# Calculated mean nearest-neighbour distance and minimum direct gap of crystals that contain phosphorus

For 6 crystals that contain phosphorus, we collect here the mean nearest-neighbour distance and minimum direct gap as calculated with PBEsol using Quantum ESPRESSO. Only the mean atomic mass is not computed here. It is fixed by the formula of each crystal.

```
crystal    structure  mean atomic mass (u)  mean nearest-neighbour distance (Å)  minimum direct gap (eV)
Ca2PCl          P3m1                  36.6                                2.775                      2.0
Al3Sb2P       Cmc2_1                  59.2                                2.469                      1.3
Al4As3P        P-4m2                  45.5                                2.427                      1.3
AlGa4InP6       P3m1                  50.5                                2.373                      1.0
AlGa3P4        I-42m                  45.0                                2.357                      1.5
P2O3            Pccn                  22.0                                1.647                      2.2
```

Among these crystals, P2O3 has the largest minimum direct gap at 2.2 eV, while AlGa4InP6 has the smallest at 1.0 eV. Looking down the table, the crystals with a larger minimum direct gap mostly show a lower mean atomic mass. Al3Sb2P does not fit this tendency: its minimum direct gap is larger than that of AlGa4InP6 (1.3 eV against 1.0 eV), yet its mean atomic mass is higher (59.2 u against 50.5 u).